The effective electron mass and formation energy given below for 10 crystals that contain indium come from calculations with r2SCAN+D3(BJ) in VASP. The mean atomic mass needs no calculation, as it follows from the formula alone.

```json
[
  {"crystal": "In4Sb4Se3S", "structure": "Cm", "electron mass (mₑ)": 0.415, "formation energy (eV/atom)": -0.43, "mean atomic mass (u)": 101},
  {"crystal": "InB5N6", "structure": "P-62m", "electron mass (mₑ)": 0.403, "formation energy (eV/atom)": -0.84, "mean atomic mass (u)": 21},
  {"crystal": "Ga3In5Te8", "structure": "P3m1", "electron mass (mₑ)": 0.279, "formation energy (eV/atom)": -0.42, "mean atomic mass (u)": 113},
  {"crystal": "In4Se3S", "structure": "P1", "electron mass (mₑ)": 0.269, "formation energy (eV/atom)": -0.67, "mean atomic mass (u)": 91},
  {"crystal": "Ga3InS4", "structure": "Cm", "electron mass (mₑ)": 0.214, "formation energy (eV/atom)": -0.78, "mean atomic mass (u)": 57},
  {"crystal": "In2TeSe", "structure": "C2/m", "electron mass (mₑ)": 0.187, "formation energy (eV/atom)": -0.52, "mean atomic mass (u)": 109},
  {"crystal": "In3TeSeS", "structure": "Cm", "electron mass (mₑ)": 0.161, "formation energy (eV/atom)": -0.60, "mean atomic mass (u)": 97},
  {"crystal": "Ga5In3Se6S2", "structure": "P3m1", "electron mass (mₑ)": 0.151, "formation energy (eV/atom)": -0.68, "mean atomic mass (u)": 77},
  {"crystal": "In4TeSe2S", "structure": "Cm", "electron mass (mₑ)": 0.137, "formation energy (eV/atom)": -0.61, "mean atomic mass (u)": 97},
  {"crystal": "Al3In2As5", "structure": "R3m", "electron mass (mₑ)": 0.092, "formation energy (eV/atom)": -0.48, "mean atomic mass (u)": 69}
]
```

Of all the crystals listed, Ga3In5Te8 has the highest formation energy (-0.42 eV/atom) and InB5N6 the lowest (-0.84 eV/atom). The mean atomic mass and the formation energy broadly rise together: a higher mean atomic mass usually comes with a higher formation energy. In4TeSe2S and Al3In2As5 go against this tendency: with a mean atomic mass of 97 u, In4TeSe2S exceeds Al3In2As5 (69 u) in this respect, yet its formation energy, -0.61 eV/atom, is lower than that of Al3In2As5, -0.48 eV/atom.